# Computed density, mean nearest-neighbour distance and effective hole mass of crystals that contain nitrogen

For 19 crystals that contain nitrogen, density, mean nearest-neighbour distance and effective hole mass were calculated with PBEsol+D3 in SIESTA 5.4.2 and are given in the table. Calculations of this kind do not show whether all of these crystals can be made, and some of them exist only on paper.

| crystal | density (g/cm³) | mean nearest-neighbour distance (Å) | hole mass (mₑ) |
|---|---|---|---|
| Si4GeSnN8 (Pm) | 4.21 | 1.767 | 1.28 |
| Si2SnN4 (P2_1/m) | 4.41 | 1.778 | 1.23 |
| ZnSiN2 (Pna2_1) | 4.93 | 1.814 | 1.19 |
| SiBPN4 (R3) | 2.51 | 1.503 | 1.10 |
| AlIn2BN4 (I-4) | 6.04 | 1.784 | 1.06 |
| AlN (NiAs type) | 4.03 | 2.038 | 0.68 |
| MgGeN2 (R-3m) | 5.46 | 2.085 | 0.66 |
| AlN (wurtzite) | 3.27 | 1.888 | 0.64 |
| MgGeN2 (Pna2_1) | 4.37 | 1.922 | 0.57 |
| Ga3AlN4 (P3m1) | 5.45 | 1.923 | 0.52 |
| Al2Ga3InN6 (P31m) | 5.51 | 1.929 | 0.49 |
| AlGa3In2N6 (P31m) | 6.10 | 1.950 | 0.38 |
| Al6PN5 (Cm) | 3.11 | 1.923 | 0.37 |
| AlIn2N3 (Cmc2_1) | 6.07 | 1.981 | 0.31 |
| Al2GaIn3N6 (Cm) | 5.86 | 1.958 | 0.29 |
| AlIn2N3 (P3m1) | 5.97 | 2.021 | 0.24 |
| AlGa2In3N6 (Cm) | 6.22 | 1.968 | 0.21 |
| SnH5CIBr2N2 (Pm) | 3.54 | 1.613 | 0.20 |
| SnH5CI2BrN2 (Pm) | 3.76 | 1.652 | 0.16 |

In this set, mean nearest-neighbour distance and effective hole mass appeared unrelated. The 4 crystals that contain silicon had a mean effective hole mass of 1.20 mₑ, the others one of 0.45 mₑ.